# Results for crystals of space group P-4m2: band gap, transverse speed of sound and shear modulus

The following table holds calculated values of the band gap, transverse speed of sound and shear modulus for 9 crystals of space group P-4m2. The calculations were done with PBEsol in ABINIT 10.8.3.

```
crystal,band gap (eV),transverse speed of sound (km/s),shear modulus (GPa)
MgHgSe2,0.6,1.6,14
MgCdSe2,1.4,1.8,15
MgHgS2,1.1,1.8,17
MgZnSe2,1.7,2.2,20
Ga3InSb4,0.0,2.1,26
CuInS2,0.0,2.3,26
Ga2SbAs,0.0,2.5,35
Ga2SbP,0.3,2.8,39
AlBP2,0.5,5.3,75
```

The transverse speed of sound and the shear modulus broadly rise together: the crystals with a higher transverse speed of sound mostly have a higher shear modulus. Against this tendency, MgZnSe2 has a higher transverse speed of sound than Ga3InSb4 (2.2 km/s against 2.1 km/s) and still a lower shear modulus (20 GPa against 26 GPa). The shear modulus ranges from 14 GPa for MgHgSe2 to 75 GPa for AlBP2. Band gaps calculated with PBEsol are usually smaller than measured ones.